This table covers 18 crystals that contain gallium. The columns give longitudinal speed of sound and transverse speed of sound, calculated with PET-OMAD-S using UPET 0.3.1.

```json
[
  {"crystal": "Ga7BN8 (Pm)", "longitudinal speed of sound (km/s)": 7.6, "transverse speed of sound (km/s)": 4.4},
  {"crystal": "ScAlGa4N6 (P3m1)", "longitudinal speed of sound (km/s)": 7.4, "transverse speed of sound (km/s)": 3.9},
  {"crystal": "ScGa5N6 (Cm)", "longitudinal speed of sound (km/s)": 7.0, "transverse speed of sound (km/s)": 3.8},
  {"crystal": "Y2Al2GaN5 (R3m)", "longitudinal speed of sound (km/s)": 6.7, "transverse speed of sound (km/s)": 3.2},
  {"crystal": "Al4GaInP6 (C222)", "longitudinal speed of sound (km/s)": 6.5, "transverse speed of sound (km/s)": 3.6},
  {"crystal": "Sc2AlGa (P4/mmm)", "longitudinal speed of sound (km/s)": 5.6, "transverse speed of sound (km/s)": 3.1},
  {"crystal": "Ga5AsP4 (I-4m2)", "longitudinal speed of sound (km/s)": 5.5, "transverse speed of sound (km/s)": 3.1},
  {"crystal": "Al3Ga3Sb2P4 (Cm)", "longitudinal speed of sound (km/s)": 5.5, "transverse speed of sound (km/s)": 3.1},
  {"crystal": "Al4GaInAs4P2 (Pmm2)", "longitudinal speed of sound (km/s)": 5.4, "transverse speed of sound (km/s)": 3.0},
  {"crystal": "Ga3In2P5 (R3m)", "longitudinal speed of sound (km/s)": 5.2, "transverse speed of sound (km/s)": 2.8},
  {"crystal": "GaIn5P6 (P31m)", "longitudinal speed of sound (km/s)": 4.8, "transverse speed of sound (km/s)": 2.6},
  {"crystal": "ScGa3 (Cu3Au type)", "longitudinal speed of sound (km/s)": 4.5, "transverse speed of sound (km/s)": 2.5},
  {"crystal": "Ga7Sb4As3 (R3m)", "longitudinal speed of sound (km/s)": 4.1, "transverse speed of sound (km/s)": 2.4},
  {"crystal": "GaIn4As5 (Cm)", "longitudinal speed of sound (km/s)": 4.0, "transverse speed of sound (km/s)": 2.2},
  {"crystal": "Ga4In3Sb2As5 (R3m)", "longitudinal speed of sound (km/s)": 4.0, "transverse speed of sound (km/s)": 2.2},
  {"crystal": "Ga2InSb3 (P3m1)", "longitudinal speed of sound (km/s)": 3.7, "transverse speed of sound (km/s)": 2.0},
  {"crystal": "GaInSb2 (P-4m2)", "longitudinal speed of sound (km/s)": 3.6, "transverse speed of sound (km/s)": 2.0},
  {"crystal": "GaBi (zinc blende)", "longitudinal speed of sound (km/s)": 2.8, "transverse speed of sound (km/s)": 1.4}
]
```

As a tendency, a higher longitudinal speed of sound goes with a higher transverse speed of sound. The tendency does not hold for Y2Al2GaN5 and Al4GaInP6. Y2Al2GaN5 has a higher longitudinal speed of sound (6.7 km/s vs. 6.5 km/s). Its transverse speed of sound is nonetheless lower (3.2 km/s vs. 3.6 km/s). For the 4 crystals that contain nitrogen, the mean longitudinal speed of sound is 7.2 km/s. For the rest it is 4.7 km/s. Ga7BN8 has the highest longitudinal speed of sound in the table, at 7.6 km/s. GaBi has the lowest, at 2.8 km/s.